Calculated maximum gap near the Fermi level and substitution energy of point defects in crystals that contain zinc

Using Quantum ESPRESSO with PBEsol, the maximum gap near the Fermi level and substitution energy were computed for 9 point defects in crystals that contain zinc. The table below summarises the results.

```
crystal,crystal structure,defect,max. gap near the Fermi level (eV),substitution energy (eV)
LiZnN,half-Heusler,"Hg-doped, cell of 48 atoms",0.800,5.213
MgZnCd2O4,P3m1,"Li-doped, cell of 32 atoms",0.546,3.216
MgZn2S3,P3m1,"Te-doped, cell of 48 atoms",1.723,1.914
ZnSiO3,R32,"Cd-doped, cell of 40 atoms",2.943,1.587
MgZnTe2,P3m1,"P-doped, cell of 36 atoms",1.302,1.546
Zn2GaCuSe4,I-42m,"Hg-doped, cell of 32 atoms",0.311,1.318
Zn3SeS2,Imm2,"Al-doped, cell of 30 atoms",1.677,1.127
MgZnSiO4,I2_12_12_1,"Al-doped, cell of 28 atoms",3.147,-1.038
MgZn4CdO6,Cm,"Al-doped, cell of 24 atoms",0.714,-2.740
```

The substitution energy ranged from −2.740 eV for Al-doped MgZn4CdO6 to 5.213 eV for Hg-doped LiZnN. No clear relation between the maximum gap near the Fermi level and the substitution energy was apparent in this table. For the 4 crystals in the table that contain oxygen, the substitution energy averaged 0.256 eV. The remaining crystals averaged 2.224 eV.